Calculations with PBEsol in Quantum ESPRESSO supplied the volume per atom and density of states near the Fermi level shown for the 16 crystals that contain molybdenum in this table. Unlike the other columns, the mean atomic mass comes from the formula alone and not from the calculations.

```
crystal             volume per atom (Å³)  DOS within 0.2 eV of the Fermi level (states/eV per atom)  mean atomic mass (u)
CrMoB8 (C2/m)                      7.851                                                      0.105                 23.44
Al2W3Mo3 (R32)                    15.011                                                      0.440                111.67
HfMo2CN2 (P3m1)                   10.518                                                      0.470                 68.40
TaWMoN3 (R3)                      10.193                                                      0.476                 83.79
NbMo5 (Cmmm)                      15.614                                                      0.546                 95.44
Hf2Mo3N5 (R-3m)                   10.456                                                      0.557                 71.49
TiMo4N5 (R-3m)                     9.699                                                      0.602                 50.17
MoC (rock salt)                   10.136                                                      0.615                 53.98
MoSb (NiAs type)                  20.837                                                      0.678                108.86
MoSi2 (fluorite)                  16.232                                                      0.759                 50.71
W2Mo3 (R-3m)                      15.837                                                      0.778                131.11
Co3Mo (Cu3Au type)                11.069                                                      0.853                 68.19
Re5Mo3 (P4/mmm)                   14.882                                                      0.868                152.36
TaNbMo (I4mm)                     16.685                                                      0.873                123.27
TaCo6Mo (P4/mmm)                  11.286                                                      0.902                 78.81
NbRu2Mo (P4mm)                    15.166                                                      1.127                 97.75
```

The volume per atom and the mean atomic mass move largely in step, and a higher mean atomic mass is found mostly among the crystals whose volume per atom is larger. Among the crystals that break the pattern are MoSi2 and TaWMoN3, where a larger volume per atom for MoSi2 (16.232 Å³ against 10.193 Å³) goes with a lower mean atomic mass (50.71 u against 83.79 u).